**Properties of films with (11-20) faces: ionisation energy, band gap and electron affinity**

The table below gives the ionisation energy, band gap and electron affinity of 13 films with (11-20) faces, all calculated with HSE06 in VASP. The calculations start from structures relaxed beforehand with PBEsol.

| crystal | crystal structure | film | ionisation energy (eV) | band gap (eV) | electron affinity (eV) |
|---|---|---|---|---|---|
| PbS(11-20) | NiAs type | 10.2 Å | 4.452 | 0.2 | 4.23 |
| Ge4SnTe4Se(11-20) | R3m | 8.4 Å | 4.859 | 1.0 | 3.89 |
| InAlSb2(11-20) | R3m | 9.0 Å | 5.116 | 1.3 | 3.78 |
| Al2GaSb3(11-20) | P3m1 | 8.7 Å | 5.181 | 1.3 | 3.93 |
| Si5Sn(11-20) | P3m1 | 6.0 Å, H-capped | 5.261 | 2.1 | 3.12 |
| Ga3SbAsP(11-20) | P3m1 | 6.1 Å | 5.377 | 0.8 | 4.61 |
| In4AsP3(11-20) | – | 10 Å, As at the surface | 5.514 | 1.6 | 3.92 |
| Al2PN(11-20) | P3m1 | 6.9 Å | 5.797 | 2.4 | 3.40 |
| AlAs(11-20) | wurtzite | 6.0 Å | 5.904 | 1.6 | 4.28 |
| MgSnN2(11-20) | P3m1 | 6.8 Å | 5.905 | 1.4 | 4.49 |
| CdHgTeS(11-20) | R3m | 4.4 Å | 5.934 | 2.4 | 3.54 |
| CuCl(11-20) | wurtzite | 9.3 Å | 6.383 | 3.0 | 3.42 |
| AlH3(11-20) | R-3c | 8.8 Å | 7.234 | 3.3 | 3.97 |

In this table the largest band gap belongs to AlH3(11-20) (3.3 eV) and the smallest to PbS(11-20) (0.2 eV). As a rule, though not without exceptions, the crystals whose band gap is larger also have the higher ionisation energy. The tendency does not hold for Si5Sn(11-20) and MgSnN2(11-20). With a band gap of 2.1 eV, Si5Sn(11-20) exceeds MgSnN2(11-20) (1.4 eV), while its ionisation energy of 5.261 eV is lower than the 5.905 eV of MgSnN2(11-20). A further exception is found in InAlSb2(11-20) and Ga3SbAsP(11-20). Although the band gap of InAlSb2(11-20) is larger, at 1.3 eV compared with 0.8 eV, its ionisation energy (5.116 eV) is lower than that of Ga3SbAsP(11-20) (5.377 eV).